For this table we took 8 crystals of space group I-42m that contain lead and ran PBEsol calculations in VASP 6.6.1 to get their formation energy and lattice parameter a. Unlike the other columns, the mean atomic mass needed no calculation, since the formula fixed it.

| crystal | formation energy (eV/atom) | a (Å) | mean atomic mass (u) |
|---|---|---|---|
| Sc2ZrPbO6 | -2.89 | 5.499 | 48.4 |
| Y2ZrPbO6 | -2.80 | 5.691 | 57.2 |
| BaRu2PbO6 | -1.44 | 5.587 | 64.3 |
| La2ZrPbO6 | -2.59 | 5.868 | 67.2 |
| KPb2BiO6 | -1.07 | 5.842 | 75.8 |
| SrCaPb2Se6 | -0.77 | 7.208 | 101.6 |
| Cd4Sn3Pb | 0.12 | 8.197 | 126.6 |
| Tl2NiPbTe4 | -0.09 | 8.320 | 148.1 |

Tl2NiPbTe4 stood out with the largest lattice parameter a of the set, 8.320 Å, and Sc2ZrPbO6 with the smallest lattice parameter a, 5.499 Å. As a tendency rather than a strict rule, the crystals with the higher mean atomic masses also had the larger lattice parameters a. BaRu2PbO6 and Y2ZrPbO6 were among the cases that broke the trend. With 64.3 u, BaRu2PbO6 had a mean atomic mass that was higher than the 57.2 u of Y2ZrPbO6, and still its lattice parameter a of 5.587 Å was smaller than the 5.691 Å of Y2ZrPbO6. Swapping one element for the next one down its group, as in Sc2ZrPbO6 5.499 Å, Y2ZrPbO6 5.691 Å, La2ZrPbO6 5.868 Å, raised the lattice parameter a at each step.